Results for change in volume per atom, distance to the site's neighbours and substitution energy of ruthenium-doped crystals

The table below lists the change in volume per atom, distance to the site's neighbours and substitution energy of 10 ruthenium-doped crystals. All values were calculated with PBEsol using the unnamed code.

```
crystal,crystal structure,defect,change in volume (%),mean distance to neighbours (Å),substitution energy (eV)
ZrO2,P4_2/nmc,"Ru-doped, cell of 48 atoms",0.81,1.9561,9.1
Ta2O5,Cmmm,"Ru-doped, cell of 28 atoms",-1.08,1.9398,7.8
NbN,WC type,"Ru-doped, cell of 36 atoms",-0.20,2.2928,3.7
InAs,zinc blende,"Ru-doped, cell of 32 atoms",-1.57,2.3565,2.0
Cu2ZnSnS4,I-42m,"Ru-doped, cell of 32 atoms",-2.38,2.2398,1.3
ThGaIr,P-62m,"Ru-doped, cell of 27 atoms",-0.30,2.8912,0.9
CuRh2Si,Heusler,"Ru-doped, cell of 32 atoms",0.02,2.5105,0.7
IrGe4,P3_121,"Ru-doped, cell of 30 atoms",-0.08,2.5175,0.4
TaCo2,cubic Laves,"Ru-doped, cell of 24 atoms",1.57,2.4108,0.3
Ir5Sn7,I4mm,"Ru-doped, cell of 36 atoms",-0.22,2.7205,0.3
```

In general, a larger distance to the site's neighbours is accompanied by a lower substitution energy, although the relation is not strict. Comparison of Ru-doped ThGaIr with Ru-doped TaCo2 shows a departure from this pattern. The distance to the site's neighbours of Ru-doped ThGaIr is larger (2.8912 Å compared with 2.4108 Å), whereas its substitution energy is higher (0.9 eV compared with 0.3 eV). The values of the distance to the site's neighbours extend from 1.9398 Å, obtained for Ru-doped Ta2O5, up to 2.8912 Å, obtained for Ru-doped ThGaIr. The 3 crystals that contain iridium have a mean distance to the site's neighbours of 2.7097 Å, while the mean for the remaining crystals is 2.2438 Å.